Results for films with (100) faces: surface energy and mean nearest-neighbour distance

The table lists the surface energy and mean nearest-neighbour distance of 15 films with (100) faces. All values were calculated with PET-OMat-S in UPET 0.3.1.

```json
[
  {"crystal": "Ta2W(100)", "crystal structure": "Fmmm", "film": "8.1 Å", "surface energy (J/m²)": 2.97, "mean nearest-neighbour distance (Å)": 2.6680},
  {"crystal": "CoNiB2(100)", "crystal structure": "Pmn2_1", "film": "7.4 Å", "surface energy (J/m²)": 2.70, "mean nearest-neighbour distance (Å)": 1.9379},
  {"crystal": "Nb2Mo3(100)", "crystal structure": "C2/m", "film": "12.9 Å", "surface energy (J/m²)": 2.53, "mean nearest-neighbour distance (Å)": 2.6494},
  {"crystal": "TiAl3(100)", "crystal structure": "I4/mmm", "film": "9.5 Å", "surface energy (J/m²)": 1.71, "mean nearest-neighbour distance (Å)": 2.7041},
  {"crystal": "WMoSi2Ge2(100)", "crystal structure": "C2/m", "film": "8.0 Å", "surface energy (J/m²)": 1.63, "mean nearest-neighbour distance (Å)": 2.5882},
  {"crystal": "Al2NiCu(100)", "crystal structure": "Imm2", "film": "6.9 Å", "surface energy (J/m²)": 1.48, "mean nearest-neighbour distance (Å)": 2.4481},
  {"crystal": "Ga3Co(100)", "crystal structure": "P4_2/mnm", "film": "15.5 Å", "surface energy (J/m²)": 1.39, "mean nearest-neighbour distance (Å)": 2.3877},
  {"crystal": "HfVO4(100)", "crystal structure": "P2_1", "film": "9.6 Å", "surface energy (J/m²)": 1.20, "mean nearest-neighbour distance (Å)": 1.9625},
  {"crystal": "LaPt2Si2(100)", "crystal structure": "P4/nmm", "film": "4.3 Å", "surface energy (J/m²)": 1.13, "mean nearest-neighbour distance (Å)": 2.5441},
  {"crystal": "TiSe(100)", "crystal structure": "Pnma", "film": "9.6 Å", "surface energy (J/m²)": 1.12, "mean nearest-neighbour distance (Å)": 2.5260},
  {"crystal": "SiGeO4(100)", "crystal structure": "P-42_1m", "film": "6.5 Å", "surface energy (J/m²)": 0.87, "mean nearest-neighbour distance (Å)": 1.7746},
  {"crystal": "GaNiIrBi(100)", "crystal structure": "Pmn2_1", "film": "3.9 Å", "surface energy (J/m²)": 0.70, "mean nearest-neighbour distance (Å)": 2.4704},
  {"crystal": "CuAgAu2Sn2(100)", "crystal structure": "Immm", "film": "8.0 Å", "surface energy (J/m²)": 0.67, "mean nearest-neighbour distance (Å)": 2.7161},
  {"crystal": "InAu3(100)", "crystal structure": "Pmmn", "film": "4.8 Å", "surface energy (J/m²)": 0.53, "mean nearest-neighbour distance (Å)": 2.9213},
  {"crystal": "In5SbP4(100)", "crystal structure": "I-4m2", "film": "4.3 Å", "surface energy (J/m²)": 0.41, "mean nearest-neighbour distance (Å)": 2.5469}
]
```

- No clear trend links the surface energy to the mean nearest-neighbour distance in these crystals.
- The surface energy ranges from 0.41 J/m² for In5SbP4(100) to 2.97 J/m² for Ta2W(100).
- Ta2W(100) and TiAl3(100) have nearly the same mean nearest-neighbour distance, 2.6680 Å and 2.7041 Å. Their surface energy differs clearly, 2.97 J/m² against 1.71 J/m².